The mean nearest-neighbour distance and surface energy shown here for 10 films with (11-20) faces are calculated values. MACE was used, with MACE-MPA-0 as the method.

```
crystal          crystal structure    film  mean nearest-neighbour distance (Å)  surface energy (J/m²)
PtSn(11-20)              NiAs type   4.1 Å                                2.701                  0.768
AuPt(11-20)                WC type   5.6 Å                                2.667                  1.341
AlBSb2(11-20)                  R3m   8.1 Å                                2.355                  0.382
Al2SbP(11-20)                 P3m1   8.2 Å                                2.424                  0.444
Y2ScAlO6(11-20)                R-3   8.2 Å                                1.983                  1.045
GaInP2(11-20)                 P3m1   8.1 Å                                2.403                  0.517
MgZnO2(11-20)                  R3m   8.2 Å                                1.943                  1.153
Co3Ge2(11-20)                P-6m2   7.9 Å                                2.354                  1.450
ScTe(11-20)              NiAs type  18.2 Å                                2.911                  0.667
CoPtSeO(11-20)                 R3m   7.9 Å                                2.086                  0.168
```

In this table, mean nearest-neighbour distance and surface energy do not appear to be related in any clear way. The mean nearest-neighbour distance of PtSn(11-20), 2.701 Å, is close to that of AuPt(11-20), 2.667 Å. The surface energy, however, is 0.768 J/m² for PtSn(11-20) and 1.341 J/m² for AuPt(11-20). For ScTe(11-20), a mean nearest-neighbour distance of 2.911 Å is calculated, which is the largest in the table. The smallest mean nearest-neighbour distance is that of MgZnO2(11-20), 1.943 Å.